Results for crystals that contain boron: density and maximum zone-centre phonon frequency without LO shift

Using MACE 0.3.16 with MACE-MPA-0+D3(BJ), we obtained the density and maximum zone-centre phonon frequency without LO shift of 13 crystals that contain boron, listed in the table below. The mean atomic mass is not a result of the calculations. It follows directly from the formula.

| crystal | structure | mean atomic mass (u) | density (g/cm³) | max. phonon at Γ, no LO shift (cm⁻¹) |
|---|---|---|---|---|
| B4AsN3 | P-6m2 | 20.0 | 2.78 | 1560 |
| Al3B5N8 | Amm2 | 15.4 | 2.48 | 1230 |
| GaBN2 | Pmm2 | 27.1 | 3.73 | 1197 |
| GaB3AsN3 | Pmm2 | 27.4 | 3.70 | 1192 |
| SrTi2B2O7 | R32 | 26.4 | 2.77 | 1139 |
| Al2GaBN4 | Amm2 | 23.8 | 3.08 | 1118 |
| AlB3PN3 | Pmm2 | 16.6 | 2.52 | 1113 |
| BPO4 | I-4 | 17.6 | 2.76 | 1082 |
| AlGa2BN4 | Pmm2 | 29.2 | 4.14 | 1050 |
| AlB7As8 | Fmm2 | 43.9 | 3.79 | 739 |
| B3AsP2 | I-4m2 | 28.2 | 3.90 | 599 |
| In7BAs2P6 | Pm | 71.9 | 4.87 | 519 |
| B2SbAs | P-4m2 | 54.6 | 5.80 | 513 |

The maximum zone-centre phonon frequency without LO shift and the mean atomic mass tend to move in opposite directions. Where the maximum zone-centre phonon frequency without LO shift is higher, the mean atomic mass is mostly lower. An exception appears between GaBN2 (maximum zone-centre phonon frequency without LO shift 1197 cm⁻¹, mean atomic mass 27.1 u) and AlB3PN3 (maximum zone-centre phonon frequency without LO shift 1113 cm⁻¹, mean atomic mass 16.6 u). The maximum zone-centre phonon frequency without LO shift is higher for GaBN2, but its mean atomic mass is higher. B4AsN3 reaches the highest maximum zone-centre phonon frequency without LO shift in the table (1560 cm⁻¹), while B2SbAs has the lowest (513 cm⁻¹).